### Computed band gap and volume per atom in crystals of space group R3m that contain phosphorus

For this exercise I calculated the band gap and volume per atom of 10 crystals of space group R3m that contain phosphorus with rev-vdW-DF2, running Quantum ESPRESSO, and collected the results in the table below. The mean atomic mass column is taken from the formula, not from the calculations.

```
crystal  band gap (eV)  mean atomic mass (u)  volume per atom (Å³)
SrPbPI             1.6                 113.2                 33.09
SiPbAsP            0.0                  85.3                 23.54
SnP                0.0                  74.8                 26.47
SiPbP2             0.2                  74.3                 26.36
SiSnAsP            0.0                  63.2                 22.79
SiSnP2             0.5                  52.2                 25.76
GeP                0.0                  51.8                 21.64
AgPO3              1.2                  37.4                 13.68
BP                 0.8                  20.9                 16.07
LiPO3              3.1                  17.2                 15.71
```

Crystals with a higher mean atomic mass mostly have a larger volume per atom as well. Compare SiPbAsP with SiPbP2: with mean atomic mass values of 85.3 u and 74.3 u, the mean atomic mass of SiPbAsP is higher. Its volume per atom, however, is smaller, at 23.54 Å³ against 26.36 Å³. Among the 3 crystals that contain lead, the volume per atom averages 27.66 Å³. The remaining crystals average 20.30 Å³. The largest volume per atom in the table belongs to SrPbPI (33.09 Å³), the smallest to AgPO3 (13.68 Å³).